Calculated maximum shift of a host atom, defect formation energy and outward shift of the neighbours of point defects in crystals that contain scandium

For 18 point defects in crystals that contain scandium, the maximum shift of a host atom, defect formation energy and outward shift of the neighbours were calculated with PET-OMAD-S, using UPET. The table collects the results.

```
crystal,crystal structure,defect,max. shift of a host atom (Å),defect formation energy (eV),mean outward shift of neighbours (Å)
ScTaGa2Pt2,Pmc2_1,"Pt vacancy (4-fold site), cell of 23 atoms",0.81,2.18,-0.53
ScInCu2O4,P-3m1,"Sc-on-Cu antisite, −1% biaxial strain in the (0001) plane, cell of 32 atoms",0.18,-1.84,0.11
Sc3Ga2InN6,Cm,"N vacancy (site 2 of 6), cell of 23 atoms",0.16,1.76,0.01
ScC,rock salt,"Sc vacancy, cell of 53 atoms",0.15,7.80,0.15
ScAlCu2O4,C2/m,"Al-on-Sc antisite, cell of 32 atoms",0.15,1.24,-0.14
ScAlAsP,Pmn2_1,"As-on-Al antisite, cell of 32 atoms",0.14,1.40,0.05
ScN,I4/mmm,"Sc vacancy, −3% biaxial strain in the (001) plane, cell of 31 atoms",0.13,5.50,0.11
ScHf6N8,Fm-3m,"N vacancy (5-fold site), cell of 59 atoms",0.12,3.70,0.10
YScGaN3,P3m1,"Y-on-Ga antisite, cell of 24 atoms",0.10,-2.45,0.09
CuScO2,R-3m,"Cu vacancy, cell of 27 atoms",0.10,0.84,0.03
Sc5InN6,C2/m,"N vacancy (next to 6 Sc), cell of 35 atoms",0.10,4.08,0.08
ScAl2InN4,P2/m,"Sc-on-Al antisite (site 1 of 2), cell of 32 atoms",0.09,-1.23,0.08
YSc2InN4,P2/m,"In-on-Sc antisite (site 1 of 2), cell of 32 atoms",0.08,4.69,0.06
YSc3InN5,R3m,"Y-on-Sc antisite (site 2 of 3), cell of 30 atoms",0.08,0.55,0.07
Y2Sc2InN5,C2/m,"Y-on-Sc antisite, cell of 30 atoms",0.08,0.46,0.07
ScPdSb,half-Heusler,"Pd-on-Sc antisite, cell of 24 atoms",0.05,3.13,0.05
ScHf3Al12,P4mm,"Sc-on-Hf antisite (site 2 of 3), cell of 32 atoms",0.03,-0.17,0.00
ScIn3N4,Pm-3m,"N vacancy (next to 6 In), cell of 31 atoms",0.01,1.28,0.00
```

Of all entries, the Sc vacancy in ScC shows the highest defect formation energy and the Y-on-Ga antisite in YScGaN3 the lowest defect formation energy. The maximum shift of a host atom does not follow the defect formation energy in any clear way within this set.

The energies below are for neutral defects, measured against the pure elements as the source and sink of atoms.